Crystals of space group I-4 that contain selenium and their calculated band gap and lattice parameter a

Calculations with PBE in the unnamed code give the band gap and lattice parameter a for the 8 crystals of space group I-4 that contain selenium in the table below.

| crystal | band gap (eV) | a (Å) |
|---|---|---|
| GaInCu2Se4 | 0.00 | 5.7669 |
| LiIn2CuSe4 | 0.40 | 5.9286 |
| ZnHgSiSe4 | 1.17 | 6.0005 |
| In2CdSe4 | 0.96 | 6.0043 |
| AlGaAg2Se4 | 0.65 | 6.0384 |
| K2ZnSiSe4 | 2.21 | 7.3181 |
| K2CdSiSe4 | 1.97 | 7.5404 |
| K2HgSiSe4 | 1.46 | 7.6271 |

Of all the crystals in the table, K2HgSiSe4 has the largest lattice parameter a, 7.6271 Å, and GaInCu2Se4 the smallest, 5.7669 Å. In most of the table, the band gap grows with the lattice parameter a, so that a larger lattice parameter a tends to come with a larger band gap. AlGaAg2Se4 and ZnHgSiSe4 go against this. Although AlGaAg2Se4 has the larger lattice parameter a of the two (6.0384 Å and 6.0005 Å), its band gap of 0.65 eV is smaller than the 1.17 eV of ZnHgSiSe4. Compare also K2HgSiSe4 with K2ZnSiSe4: with 7.6271 Å against 7.3181 Å, the lattice parameter a of K2HgSiSe4 is larger, and still the band gap of K2HgSiSe4 is smaller, at 1.46 eV against 2.21 eV for K2ZnSiSe4. A clear trend appears in K2ZnSiSe4 7.3181 Å, K2CdSiSe4 7.5404 Å, K2HgSiSe4 7.6271 Å: as one element moves down its group, the lattice parameter a goes up at each step.